### Computed values of formation energy, density and mean nearest-neighbour distance for crystals of space group I4/mmm

For 14 crystals of space group I4/mmm, the formation energy, density and mean nearest-neighbour distance given below were calculated with r2SCAN, using VASP.

```
crystal     formation energy (eV/atom)  density (g/cm³)  mean nearest-neighbour distance (Å)
La2NiO4                        -3.0284            7.099                                2.129
La2Bi                          -0.9184            7.845                                3.372
Na2HgSe2                       -0.8733            4.568                                2.667
Li2CN2                         -0.8351            1.544                                1.560
HfNi2Si2                       -0.7799            8.785                                2.370
Ta3Nb2C5                       -0.6689           11.620                                2.234
Cd3PbSe2S2                     -0.6429            6.837                                2.787
Al5Ni4                         -0.3733            5.489                                2.493
Ti2NiSi6                       -0.3623            3.942                                2.434
K2PdH4                         -0.3595            2.426                                1.987
Co3Ru2Si10                     -0.3561            5.454                                2.313
Co2Pd3Si10                     -0.2826            5.533                                2.369
Al8Co                          -0.0652            3.430                                2.659
TaNb6                          -0.0017            9.733                                2.856
```

The formation energy ranges from -3.0284 eV/atom for La2NiO4 to -0.0017 eV/atom for TaNb6. The density does not vary in any consistent way with the formation energy among these crystals.